The table below gives transverse speed of sound, elastic constant C44 and mean nearest-neighbour distance for 6 crystals that contain niobium, all calculated with PW91 using SIESTA.

```
crystal,structure,transverse speed of sound (km/s),C44 (GPa),mean nearest-neighbour distance (Å)
NbC,rock salt,5.22,176.4,2.2461
NbH2,fluorite,3.38,81.4,1.9751
Nb3Si,Pm-3n,3.23,65.1,2.6370
Sr2NbSnO6,P4/mmm,3.60,56.5,2.2088
LiNbO3,R3c,3.06,31.3,1.9358
LiNbO3,R-3,3.04,21.4,1.9547
```

Crystals with a higher elastic constant C44 mostly have a higher transverse speed of sound as well, though not in every case. NbH2 does not fit the trend. Compared with Sr2NbSnO6, its elastic constant C44 is higher (81.4 GPa against 56.5 GPa), while its transverse speed of sound is lower (3.38 km/s against 3.60 km/s).